# Crystals of space group Pmm2 that contain selenium, calculated density, mean nearest-neighbour distance, formation energy and lattice parameter c

Each row gives density, mean nearest-neighbour distance, formation energy and lattice parameter c for one of 16 crystals of space group Pmm2 that contain selenium. The numbers were calculated with r2SCAN+D3(BJ), using VASP 6.6.1.

| crystal | density (g/cm³) | mean nearest-neighbour distance (Å) | formation energy (eV/atom) | c (Å) |
|---|---|---|---|---|
| Pt3MoTe2Se6 | 8.88 | 2.559 | -0.1278 | 6.1954 |
| W3MoTe2Se6 | 8.73 | 2.561 | -0.5023 | 5.8106 |
| Nb2MoSnSe8 | 6.24 | 2.587 | -0.6223 | 6.2367 |
| NbW3Se8 | 8.48 | 2.537 | -0.6995 | 5.7841 |
| W2Se3S | 8.85 | 2.487 | -0.7010 | 5.6543 |
| TaW2MoSe8 | 8.46 | 2.537 | -0.7186 | 5.7893 |
| NbW2MoSe8 | 7.90 | 2.535 | -0.7353 | 5.7873 |
| TiW2MoSe8 | 7.61 | 2.529 | -0.7522 | 5.8127 |
| NbWMo2Se8 | 7.33 | 2.537 | -0.7683 | 5.7931 |
| TaNbW2Se8 | 8.27 | 2.556 | -0.7716 | 5.8576 |
| TaMo3Se8 | 7.32 | 2.538 | -0.7874 | 5.7964 |
| NbMo3Se8 | 6.75 | 2.537 | -0.8020 | 5.7945 |
| Nb2WMoSe8 | 7.15 | 2.544 | -0.8242 | 5.8577 |
| TiNb2MoSe8 | 6.14 | 2.562 | -0.9304 | 5.9644 |
| WMo3Se2S6 | 6.13 | 2.419 | -0.9581 | 5.5420 |
| Zr3NbSe8 | 5.61 | 2.666 | -1.2714 | 6.2934 |

Zr3NbSe8 has the largest lattice parameter c here (6.2934 Å). WMo3Se2S6 has the smallest (5.5420 Å). In this table, lattice parameter c and mean nearest-neighbour distance tend to rise together. An example against the trend: TiW2MoSe8 has a lattice parameter c of 5.8127 Å, NbW3Se8 one of 5.7841 Å. The mean nearest-neighbour distance of TiW2MoSe8 is 2.529 Å, which is smaller than 2.537 Å for NbW3Se8. The mean lattice parameter c is 5.7689 Å for the 10 crystals that contain tungsten. It is 6.0468 Å for all other entries.